# Change in volume per atom and distance to the site's neighbours computed for point defects in crystals that contain nickel

For 15 point defects in crystals that contain nickel, the table reports the change in volume per atom and distance to the site's neighbours, computed at the MACE-MPA-0 level in MACE 0.3.16.

```
crystal,crystal structure,defect,change in volume (%),mean distance to neighbours (Å)
LaNiO3,R-3c,"H-doped, cell of 40 atoms",-0.4,1.86
Fe2CoNiB4,Pm,"Mn-doped, cell of 32 atoms",0.0,2.13
SrNiAgAs2,I-4m2,"10% P, +2% biaxial strain in the (001) plane",-1.2,2.40
NiS,R3m,16.7% Cu,1.7,2.43
NiRuSi4,P4/mmm,"Ir-doped, cell of 24 atoms",0.2,2.47
FeNi3,Cu3Au type,25% Mo,2.6,2.54
Co3NiSi4,R3,"Cu-doped, cell of 32 atoms",0.5,2.55
FeNi,Cmmm,"Ru-doped, cell of 36 atoms",0.6,2.55
Ni4Si3Ge,Pm,16.7% Zn,1.5,2.55
NiPtIr2Si4,Pm,25% Ga,2.4,2.60
Al3CoNi2,P-3m1,"Ga-doped, cell of 36 atoms",1.6,2.62
FeNiPdPt,Pmmm,12.5% Al,-0.2,2.66
NiPd,R-3m,12.5% Co,0.2,2.67
Ni7PdSi4Ge4,Pm,25% Pb,5.0,2.71
LaNi5,P6/mmm,25% Y,-1.3,3.06
```

The values of the change in volume per atom and of the distance to the site's neighbours appear unrelated across these crystals. Within the table, the distance to the site's neighbours is largest for LaNi5 with 25% Y, at 3.06 Å, and smallest for H-doped LaNiO3, at 1.86 Å.